The table below lists the electron affinity, band gap, surface energy and ionisation energy of 12 films that contain lithium, as calculated with r2SCAN in GPAW.

| crystal | crystal structure | film | electron affinity (eV) | band gap (eV) | surface energy (J/m²) | ionisation energy (eV) |
|---|---|---|---|---|---|---|
| LiC(100) | Immm | 7.3 Å | 2.4 | 3.861 | 0.6 | 6.24 |
| Li2Se(110) | antifluorite | 17.0 Å | 1.9 | 3.634 | 0.5 | 5.49 |
| Li2InSbSe4(100) | I-4m2 | 11.1 Å | 4.6 | 0.188 | 0.2 | 4.80 |
| Li2HCl(11-20) | R-3m | 15.0 Å | 1.5 | 4.304 | 0.3 | 5.77 |
| LiI(110) | rock salt | 6.4 Å | 2.0 | 3.836 | 0.3 | 5.79 |
| LiAgCl2(10-10) | R-3m | 6.4 Å | 4.4 | 1.745 | 0.4 | 6.19 |
| Li2S(110) | antifluorite | 16.1 Å | 1.6 | 4.006 | 0.6 | 5.64 |
| CsLiS(11-20) | P6_3/mmc | 6.4 Å | 1.4 | 2.349 | 0.4 | 3.79 |
| LiCuS(11-20) | P6_3/mmc | 3.9 Å | 1.5 | 2.730 | 0.5 | 4.21 |
| Li4PH(001) | I4_1/a | 9.0 Å | 1.6 | 1.847 | 0.7 | 3.50 |
| LiCl(110) | rock salt | 14.3 Å | 1.1 | 5.881 | 0.4 | 7.01 |
| LiBr(001) | rock salt | 16.5 Å | 1.2 | 5.736 | 0.2 | 6.94 |

On the whole, a larger band gap is accompanied by a higher ionisation energy, though some exceptions occur. Exceptions do occur. For Li2Se(110), a band gap of 3.634 eV is found together with an ionisation energy of 5.49 eV, and for LiAgCl2(10-10), a band gap of 1.745 eV together with an ionisation energy of 6.19 eV. Thus Li2Se(110) has the larger band gap, but its ionisation energy is lower. Likewise, the tendency is not followed by Li2HCl(11-20) and LiC(100). For Li2HCl(11-20), a band gap of 4.304 eV is found, against 3.861 eV for LiC(100), while the ionisation energy of Li2HCl(11-20) (5.77 eV) is lower than that of LiC(100) (6.24 eV). At one end of the range lies LiCl(110), whose band gap of 5.881 eV is the largest in the table. At the other end lies Li2InSbSe4(100), with 0.188 eV.